### Crystals that contain phosphorus: minimum direct gap and shortest interatomic distance

The table collects PBE results from the unnamed code for the minimum direct gap and shortest interatomic distance of 6 crystals that contain phosphorus. The mean atomic mass follows from the formula alone and is not a result of the calculations.

```
crystal	minimum direct gap (eV)	mean atomic mass (u)	shortest distance (Å)
BP (zinc blende)	3.4	20.89	1.969
BaP3 (C2/m)	0.8	57.56	2.201
ZnSiP2 (chalcopyrite)	1.4	38.85	2.272
AlP (zinc blende)	3.1	28.98	2.385
AlP (P6_422)	2.0	28.98	2.409
InP (zinc blende)	0.4	72.90	2.581
```

The data show a broad trend in which the mean atomic mass is lower where the minimum direct gap is larger. The largest minimum direct gap belongs to BP, with 3.4 eV. At the other end, the minimum direct gap of InP is smallest, with 0.4 eV.